### Table: distance to the site's neighbours, density of states near the Fermi level and change in volume per atom of point defects in crystals that contain tantalum

The table lists distance to the site's neighbours, density of states near the Fermi level and change in volume per atom for 9 point defects in crystals that contain tantalum. All values were calculated with PBEsol in VASP.

| crystal | crystal structure | defect | mean distance to neighbours (Å) | DOS within 0.4 eV of the Fermi level (states/eV per atom) | change in volume (%) |
|---|---|---|---|---|---|
| TaNb2Ru2W | P4mm | V-doped, cell of 24 atoms | 2.71 | 0.90 | -1.127 |
| TaWSi2Ge2 | Amm2 | Ga-doped, cell of 36 atoms | 2.70 | 0.28 | 0.057 |
| TaRu3 | Cu3Au type | V-doped, cell of 32 atoms | 2.67 | 1.08 | -0.868 |
| Ta2NbN3 | P3 | 25% Sb | 2.35 | 0.30 | 7.347 |
| Hf2Ta3C5 | R-3m | 20% O | 2.32 | 0.35 | -0.259 |
| ZrTa3C4 | C2/m | 16.7% W | 2.22 | 0.32 | -0.932 |
| TiTaAlC | P-3m1 | Hf-doped, cell of 32 atoms | 2.19 | 0.32 | 1.176 |
| TaW2N3 | R32 | Ti-doped, +2% biaxial strain in the (0001) plane, cell of 24 atoms | 2.19 | 0.44 | -0.731 |
| TaNbC2 | P-3m1 | 25% O | 2.16 | 0.50 | -0.770 |

The highest density of states near the Fermi level in the table belongs to V-doped TaRu3. The lowest belongs to Ga-doped TaWSi2Ge2. Compare change in volume per atom and density of states near the Fermi level. In most cases, the crystal with the larger change in volume per atom has the lower density of states near the Fermi level. Compare Ti-doped TaW2N3 with ZrTa3C4 with 16.7% W. Ti-doped TaW2N3 has the larger change in volume per atom: -0.731 % against -0.932 %. Its density of states near the Fermi level is higher, though: 0.44 states/eV per atom against 0.32 states/eV per atom.